# Calculated minimum direct gap, ionisation energy and electron affinity of films that contain tellurium

The minimum direct gap, ionisation energy and electron affinity of 6 films that contain tellurium are listed in the table below. All values were calculated at the BEEF-vdW level with VASP 6.6.1. The structures used here were obtained from a preceding relaxation with HSE06.

| crystal | crystal structure | film | minimum direct gap (eV) | ionisation energy (eV) | electron affinity (eV) |
|---|---|---|---|---|---|
| LaBiTeO2(100) | I4mm | 6.1 Å | 0.22 | 4.67 | 4.45 |
| Mg2Cd3Te3Se2(010) | Cm | 8.9 Å | 1.84 | 5.84 | 4.00 |
| SnPb4TeSe4(010) | R3m | 8.7 Å | 0.99 | 4.73 | 3.79 |
| Pb2TeSe(010) | C2/m | 4.4 Å | 1.45 | 4.98 | 3.66 |
| Zn4CdTe4Se(100) | Imm2 | 4.3 Å | 2.18 | 5.69 | 3.51 |
| Sr5TeSe4(001) | I4/m | 9.4 Å | 2.37 | 4.74 | 2.37 |

On the whole, crystals with a larger electron affinity are found to have a smaller minimum direct gap. An exception is found for Mg2Cd3Te3Se2(010) and SnPb4TeSe4(010). The electron affinity of Mg2Cd3Te3Se2(010) is larger (4.00 eV against 3.79 eV), yet its minimum direct gap is larger (1.84 eV against 0.99 eV). The electron affinity ranges from 2.37 eV for Sr5TeSe4(001) to 4.45 eV for LaBiTeO2(100).